Table of mean nearest-neighbour distance and Young's modulus for crystals that contain platinum

The values in this table are calculated mean nearest-neighbour distance and Young's modulus for 14 crystals that contain platinum, obtained with optB88-vdW as implemented in CP2K.

| crystal | structure | mean nearest-neighbour distance (Å) | Young's modulus (GPa) |
|---|---|---|---|
| PtP2 | Pa-3 | 2.28 | 287.86 |
| ScPt3 | Cu3Au type | 2.83 | 242.86 |
| ScPt | CsCl type | 2.85 | 117.97 |
| Pt2NCl | P-4m2 | 2.16 | 93.88 |
| AuPt | P4/mmm | 2.85 | 93.01 |
| PtS2 | CdI2 type | 2.42 | 92.60 |
| Pt2BrN | P-4m2 | 2.20 | 75.62 |
| Pt4Se5S3 | P3m1 | 2.50 | 74.99 |
| PtSnS4 | P-3m1 | 2.52 | 67.64 |
| HfPtS4 | P2/m | 2.47 | 57.83 |
| HfPtSe2S2 | Pm | 2.50 | 56.06 |
| K2PtH4 | I4/mmm | 1.99 | 23.52 |
| Rb2PtH4 | I4/mmm | 2.04 | 20.39 |
| Cs2PtI6 | Fm-3m | 3.04 | 18.31 |

The mean nearest-neighbour distance and the Young's modulus show no clear relation in this table.